We calculated the band gap and mean nearest-neighbour distance for 8 crystals of space group Immm that contain fluorine and collected the results in the table below. The method was PBEsol, and the program was GPAW. The mean atomic mass depended only on the formula, so it was not part of the calculated results.

```
crystal     band gap (eV)  mean atomic mass (u)  mean nearest-neighbour distance (Å)
CrAlF5              0.000                  24.9                                 1.83
AlFeF5              0.388                  25.4                                 1.83
Ca2ZnF6             5.192                  28.8                                 2.22
MgZn3F8             3.953                  31.0                                 2.01
GaSnF5              2.770                  40.5                                 1.97
ZnCd2F6             2.946                  44.9                                 2.21
ZnSn2F6             2.885                  46.3                                 2.13
ZnCd2Br4F2          1.709                  72.0                                 2.33
```

When we sorted the crystals by mean nearest-neighbour distance, the mean atomic mass mostly rose along with it: where the mean nearest-neighbour distance was larger, the mean atomic mass was usually higher too. Not all crystals followed this. Compared with GaSnF5, Ca2ZnF6 had a larger mean nearest-neighbour distance, 2.22 Å against 1.97 Å, and still a lower mean atomic mass, 28.8 u against 40.5 u.